Below are 17 point defects in crystals that contain lead with their distance to the site's neighbours and change in volume per atom, all calculated with PBEsol using VASP.

```
crystal,crystal structure,defect,mean distance to neighbours (Å),change in volume (%)
Ca2Sn3Pb3,P-4m2,12.5% Y,3.35,-0.554
La3In8Pb,Pmmm,12.5% Cd,3.32,-0.303
SnPbTeSe,R3m,"Br-doped, cell of 28 atoms",3.25,0.318
SnPbTe2,Pmma,25% In,3.19,-1.622
SnPb5Se3S3,Cm,"Br-doped, cell of 24 atoms",3.13,2.119
PbSe,rock salt,"S-doped, cell of 32 atoms",3.00,-0.595
Pb3TeSe2,P-3m1,"8.33% Ga, −1.5% biaxial strain in the (0001) plane",2.99,-1.407
Pb4TeSe2S,Pmmm,"As-doped, cell of 32 atoms",2.97,-0.140
Nb6SnPb,Pm-3,"Zn-doped, cell of 32 atoms",2.87,-0.982
Li3Pb,Fm-3m,"Ag-doped, cell of 32 atoms",2.83,-0.989
Pt3Pb,Cu3Au type,"Al-doped, cell of 32 atoms",2.77,-1.605
Ca3PbO,Pm-3m,"F-doped, cell of 35 atoms",2.51,1.004
SrTi2PbO6,P4mm,8.33% Cl,2.37,9.954
CaPbF4,P2_1/m,12.5% O,2.31,-2.604
Sn2PbC3,P3m1,"Al-doped, cell of 24 atoms",2.06,-2.136
Si4PbC5,P3m1,20% B,2.01,3.913
LiGaPb2O6,P-31m,"V-doped, cell of 30 atoms",1.99,-0.539
```

Here the change in volume per atom does not follow the distance to the site's neighbours in any clear pattern. For the 3 crystals that contain oxygen, the mean change in volume per atom is 3.473 %. For the rest it is -0.471 %.